Here are 8 point defects in crystals that contain boron with their change in volume per atom, density of states near the Fermi level, distance to the site's neighbours and substitution energy. The values come from r2SCAN calculations run in the unnamed plane-wave code.

\begin{tabular}{lrrrrrr}
\hline
crystal & crystal structure & defect & change in volume (\%) & DOS within 0.4 eV of the Fermi level (states/eV per atom) & mean distance to neighbours (Å) & substitution energy (eV) \\
\hline
ScB2 & P6/mmm & Ga-doped, cell of 24 atoms & 4.899 & 0.290 & 2.008 & 2.3 \\
RuB2 & Pmmn & P-doped, cell of 24 atoms & 3.749 & 0.263 & 2.041 & 1.5 \\
AlB2 & P6/mmm & Ge-doped, cell of 24 atoms & 2.979 & 0.118 & 2.457 & 2.7 \\
FeCo3B4 & Pm & Ga-doped, cell of 32 atoms & 1.730 & 0.386 & 2.244 & 2.3 \\
TiB2 & P6/mmm & Zr-doped, cell of 54 atoms & 1.307 & 0.130 & 2.427 & 0.7 \\
MoB2 & R-3m & W-doped, cell of 24 atoms & 0.010 & 0.282 & 2.337 & 0.3 \\
Mo3B2 & P4/mbm & Cr-doped, cell of 30 atoms & -1.232 & 0.504 & 2.583 & 0.0 \\
UReB4 & Cmmm & Nb-doped, cell of 24 atoms & -2.127 & 0.559 & 2.752 & 1.4 \\
\hline
\end{tabular}

The highest substitution energy here belongs to Ge-doped AlB2, at 2.7 eV. The lowest substitution energy belongs to Cr-doped Mo3B2, at 0.0 eV. Going up in change in volume per atom, the substitution energy mostly goes up as well: a larger change in volume per atom tends to come with a higher substitution energy. It doesn't hold for W-doped MoB2 and Nb-doped UReB4. With 0.010 % against −2.127 %, W-doped MoB2 has the larger change in volume per atom of the two, yet its substitution energy (0.3 eV) is lower than that of Nb-doped UReB4 (1.4 eV). These are neutral defects, with energies given for atom exchange with the pure elements.